### Volume per atom and Young's modulus of crystals of space group Pm

Each row is one of 16 crystals of space group Pm, with its volume per atom and Young's modulus as calculated with MACE-MPA-0+D3(BJ) in MACE 0.3.16. Calculations like these do not tell us whether every one of these crystals can actually be made, and some exist only on paper.

```
crystal       volume per atom (Å³)  Young's modulus (GPa)
BiSb6AsSe12                 26.004                  42.65
Al3Ga5In2N10                 9.734                 311.84
ZnAl6SiN8                   10.453                 273.98
BiSb3Te6                    32.180                  45.80
ZnGa6SiN8                   11.170                 249.94
CsRb3As4O8                  20.385                  25.09
ZrHfTi2Se8                  21.241                  81.17
HfPtSe2S2                   21.616                  46.62
ZnIn6SiN8                   14.626                 125.93
Mg3Zn4CdO8                  12.504                  99.00
In3SbAs2                    30.626                  47.48
GeSnSe2S2                   22.521                  45.90
Bi3SbTe4Se2                 31.604                  45.16
ScAl2InN4                   12.443                 178.35
Na2Sb2TeSe3                 26.383                  50.78
Zn4Te3Se                    27.053                  54.31
```

As a rough rule in this table, a higher Young's modulus goes along with a smaller volume per atom, with some exceptions. Not every pair fits. With 47.48 GPa, In3SbAs2 has a higher Young's modulus than CsRb3As4O8 (25.09 GPa), and still its volume per atom of 30.626 Å³ is larger than that of CsRb3As4O8, 20.385 Å³.

Averaging the Young's modulus over the 3 crystals that contain aluminium gives 254.72 GPa. Over the others it gives 73.83 GPa. Look at this series, where one element moves down its group and nothing else changes: ZnAl6SiN8 273.98 GPa, ZnGa6SiN8 249.94 GPa, ZnIn6SiN8 125.93 GPa. The Young's modulus goes down every time.